The following table gives defect formation energy and outward shift of the neighbours for 10 point defects in crystals that contain tellurium. Each value is a calculated one. The method is LDA, and the program is CP2K 2026.2.

| crystal | crystal structure | defect | defect formation energy (eV) | mean outward shift of neighbours (Å) |
|---|---|---|---|---|
| Mo2TeSe2S | P3m1 | Mo-on-Se antisite (site 1 of 2), cell of 24 atoms | 4.7 | -0.14 |
| TiSnTe2S2 | P3m1 | S vacancy (next to 3 Ti), cell of 23 atoms | 3.6 | 0.35 |
| Pb2TeSe | C2/m | Pb-on-Te antisite (site 2 of 2), cell of 24 atoms | 1.9 | -0.08 |
| Bi6Te5Se | P3m1 | Bi vacancy (site 6 of 6), cell of 35 atoms | 1.7 | -0.33 |
| InTe | I4/mcm | In vacancy (4-fold site), cell of 31 atoms | 1.6 | 0.12 |
| CdTe | I-4m2 | Cd vacancy, +0.75% biaxial strain in the (001) plane, cell of 31 atoms | 1.5 | -0.30 |
| GeTe | Cm | Ge-on-Te antisite, −1.6% biaxial strain in the (10-10) plane, cell of 32 atoms | 1.3 | -0.20 |
| BiSb3Te5Se | R3m | Se-on-Sb antisite (site 2 of 3), cell of 30 atoms | 1.2 | -0.05 |
| SnBi4Te7 | P-3m1 | Te-on-Bi antisite (site 2 of 2), cell of 36 atoms | 1.1 | -0.01 |
| GeSb2Te4 | R3m | Sb-on-Ge antisite, cell of 28 atoms | 0.3 | 0.11 |

The smallest outward shift of the neighbours belongs to the Bi vacancy in Bi6Te5Se (-0.33 Å). The largest belongs to the S vacancy in TiSnTe2S2 (0.35 Å). In this set, the outward shift of the neighbours does not follow the defect formation energy in any clear way. All defects are neutral, and their energies refer to exchange of atoms with the pure elements.